**Calculated Poisson's ratio and density of crystals that contain germanium**

This table records the Poisson's ratio and density calculated for 8 crystals that contain germanium. The unnamed code was used with rVV10 throughout.

| crystal | structure | Poisson's ratio | density (g/cm³) |
|---|---|---|---|
| GeS2 | P4_2/nmc | 0.286 | 3.3 |
| SiGe3S8 | I-42m | 0.282 | 3.1 |
| GeSe | Pnma | 0.278 | 5.0 |
| Ge4TeSeS2 | Pm | 0.277 | 4.6 |
| Ge2SeS | P2_1/c | 0.264 | 4.5 |
| GeSb2Se4 | R3m | 0.256 | 5.5 |
| GeSe | R-3m | 0.242 | 5.0 |
| GeTe | Pnma | 0.179 | 5.7 |

Where the Poisson's ratio was higher, the density was usually lower. The tendency did not hold for GeSe (Pnma) and Ge2SeS. GeSe (Pnma) had a Poisson's ratio of 0.278 and a density of 5.0 g/cm³, while Ge2SeS had 0.264 and 4.5 g/cm³, so the higher Poisson's ratio came with the higher density. Similar Poisson's ratios did not mean similar densities. SiGe3S8 and GeSe (Pnma) had Poisson's ratios of 0.282 and 0.278 but densities of 3.1 g/cm³ and 5.0 g/cm³. Of the crystals in the table, 4 contain sulfur. Their density averaged 3.9 g/cm³, whereas the others averaged 5.3 g/cm³.